## Crystals of space group Ima2 compared by formation energy, band gap and effective electron mass

Calculations with PBEsol in GPAW supplied the formation energy, band gap and effective electron mass shown for the 7 crystals of space group Ima2 in this table. The mean atomic mass needs no calculation of this kind, since it is fixed by the formula of each crystal.

| crystal | formation energy (eV/atom) | band gap (eV) | electron mass (mₑ) | mean atomic mass (u) |
|---|---|---|---|---|
| SnSiO4 | -1.9860 | 2.5 | 0.7 | 35.1 |
| SiO2 | -2.7620 | 5.7 | 0.6 | 20.0 |
| MgZrN2 | -0.9489 | 0.4 | 0.5 | 35.9 |
| KHClF | -1.8283 | 5.2 | 0.5 | 23.6 |
| TlHClF | -1.2778 | 2.6 | 0.4 | 65.0 |
| Na3AlSeC | -0.1487 | 0.5 | 0.2 | 31.2 |
| Al2SbAs | -0.2441 | 0.5 | 0.1 | 62.7 |

There is a broad tendency for the effective electron mass to move opposite to the formation energy, so that a higher formation energy mostly comes with a smaller effective electron mass. Compare SnSiO4 with SiO2. The former has the higher formation energy, -1.9860 eV/atom against -2.7620 eV/atom, but its effective electron mass is larger, 0.7 mₑ against 0.6 mₑ. The largest effective electron mass in the set belongs to SnSiO4 (0.7 mₑ), and the smallest belongs to Al2SbAs (0.1 mₑ).